## The formation energy and minimum direct gap of crystals that contain phosphorus

Listed below are 11 crystals that contain phosphorus together with their formation energy and minimum direct gap, as calculated in GPAW at the PBE+D3(BJ) level. The column of mean atomic masses needs no calculation, since it comes straight from the formula.

```
crystal     structure  formation energy (eV/atom)  mean atomic mass (u)  minimum direct gap (eV)
Sb2AsPS6           Cm                       -0.26                 54.18                     1.46
Cu2SiP2Cl2       Fmm2                       -0.19                 41.15                     0.73
P2S3             Pnma                       -0.15                 31.63                     0.82
MoGeP2F4         Amm2                       -1.19                 38.31                     1.09
Al4SbAsP2        Pmm2                       -0.38                 45.82                     0.71
Rb5PBr2        P4/mmm                       -0.92                 77.27                     0.60
Al2BiPO8         P222                       -1.71                 35.16                     1.82
Ta2PtP3F3          Cm                       -1.16                 78.54                     0.65
LiInPBr           R3m                       -0.74                 58.16                     1.33
AsPN2F4            Cm                       -1.28                 26.24                     3.80
Al3GaP4         P-43m                       -0.54                 34.32                     1.64
```

The minimum direct gap ranges from 0.60 eV for Rb5PBr2 up to 3.80 eV for AsPN2F4. The minimum direct gap and the mean atomic mass tend to move in opposite directions: a larger minimum direct gap mostly goes with a lower mean atomic mass. The trend does not hold for Sb2AsPS6 and P2S3. Although the minimum direct gap of Sb2AsPS6 is larger (1.46 eV against 0.82 eV), its mean atomic mass of 54.18 u is higher than the 31.63 u of P2S3. The tendency fails too for LiInPBr relative to Cu2SiP2Cl2. The minimum direct gap of LiInPBr is larger (1.33 eV and 0.73 eV respectively), but its mean atomic mass is higher (58.16 u and 41.15 u respectively). Averaged over the 3 crystals that contain arsenic, the minimum direct gap is 1.99 eV. For the remaining crystals it is 1.08 eV.